## Calculated minimum direct gaps of crystals that contain oxygen

Using VASP with G0W0@PBE, we obtained the minimum direct gaps of 12 crystals that contain oxygen, listed below. Structural relaxation was done separately, with PBE. Mean atomic masses are taken from the chemical formulas rather than from the calculations.

```
crystal,minimum direct gap (eV),mean atomic mass (u)
TiGeO4 (F-43m),6.879,30.75
ZrHf3O8 (P-4m2),6.013,62.89
SrCaHf2O6 (P4/mmm),5.782,58.07
SrHfO3 (P4mm),5.696,62.82
YAlO3 (Cc),5.546,32.78
Zr3HfO8 (Pmmm),4.819,48.35
ScGa3O6 (R3),4.744,35.01
YTaO4 (Cmmm),4.133,55.64
Hf3TiO8 (P-4m2),3.934,59.28
AlAgO2 (P6_3/mmc),3.796,41.71
SrMoGeO6 (P312),3.574,39.13
Cd2SiO4 (I4/mmm),2.931,45.27
```

Among these crystals, TiGeO4 has the largest minimum direct gap (6.879 eV) and Cd2SiO4 the smallest (2.931 eV). Across these crystals, the minimum direct gap gives little guide to the mean atomic mass. With almost equal minimum direct gaps of 4.819 eV and 4.744 eV, Zr3HfO8 and ScGa3O6 still differ clearly in mean atomic mass: 48.35 u against 35.01 u.